For 9 crystals that contain nitrogen, the Poisson's ratio and density were calculated with MACE-MPA-0+D3(BJ) in MACE, and the results are collected in the table. The column for mean atomic mass is derived from the formula rather than from the calculations.

| crystal | structure | Poisson's ratio | density (g/cm³) | mean atomic mass (u) |
|---|---|---|---|---|
| ZrSiN2O | Cc | 0.36 | 3.53 | 33 |
| Ba2SrSi6N2O12 | P3 | 0.26 | 3.99 | 33 |
| Zr3Si3N8 | P-6 | 0.43 | 4.25 | 34 |
| HfSiGe2N4O2 | P1 | 0.23 | 5.08 | 44 |
| Y5GaN6 | P-6m2 | 0.31 | 5.15 | 50 |
| ScAl2InN4 | Pmmm | 0.26 | 5.42 | 34 |
| AlIn7N8 | Cm | 0.31 | 6.53 | 59 |
| GePbN2O | Cm | 0.31 | 6.58 | 65 |
| La2AsN | Fd-3m | 0.29 | 6.66 | 92 |

In this table, the density and the Poisson's ratio show no clear relation to each other. The highest Poisson's ratio in the table belongs to Zr3Si3N8 (0.43), the lowest to HfSiGe2N4O2 (0.23).